**Point defects in crystals that contain lithium: gap between filled and empty levels and defect formation energy**

The table below lists the gap between filled and empty levels and defect formation energy of 14 point defects in crystals that contain lithium, as calculated with PBEsol in Quantum ESPRESSO 7.5.

```
crystal      crystal structure                                                                      defect  gap between filled and empty levels (eV)  defect formation energy (eV)
Li3Bi                 P6_3/mmc                                 Li vacancy (11-fold site), cell of 23 atoms                                     0.000                         1.440
CaLi2SiO4                I-42m                                         Ca-on-Li antisite, cell of 32 atoms                                     0.000                         3.104
LiNbO3                     R-3                                           Nb interstitial, cell of 41 atoms                                     0.089                         1.894
LiMnRhO4                  Imma                                                Mn vacancy, cell of 27 atoms                                     0.041                         5.759
Li2AgCl3                  Immm                                           Cl interstitial, cell of 31 atoms                                     0.017                         1.171
Li2TiO3                   Immm                                         Ti-on-Li antisite, cell of 30 atoms                                     0.000                        −0.625
Li2SiO3                 Cmc2_1                                                Si vacancy, cell of 35 atoms                                     0.450                        11.370
LiCl                      Immm  Cl interstitial, +1.6% biaxial strain in the (110) plane, cell of 33 atoms                                     0.636                         2.199
BaLi4P2               I4_1/amd                                          Li-on-P antisite, cell of 28 atoms                                     0.000                         3.928
Cs2LiIrC6N6              Fm-3m                                                Cs vacancy, cell of 31 atoms                                     0.000                         5.273
Li4CdP2                   R-3m                                         Li-on-Cd antisite, cell of 28 atoms                                     0.000                         0.232
LiAg3O2                   Ibam                                  Ag vacancy (4-fold site), cell of 23 atoms                                     0.000                         1.092
Li2TaNbO6                   R3                           Ta-on-Li antisite (site 1 of 2), cell of 40 atoms                                     0.000                         2.829
LiF                  rock salt                                                Li vacancy, cell of 53 atoms                                     0.000                         6.782
```

The values of the defect formation energy and of the gap between filled and empty levels show no evident relation to each other in this table. The Si vacancy in Li2SiO3 is found to have the highest defect formation energy in the table (11.370 eV), while the Ti-on-Li antisite in Li2TiO3 has the lowest (−0.625 eV).

All defects were treated as neutral. Their energies are given for atoms exchanged with the pure elements.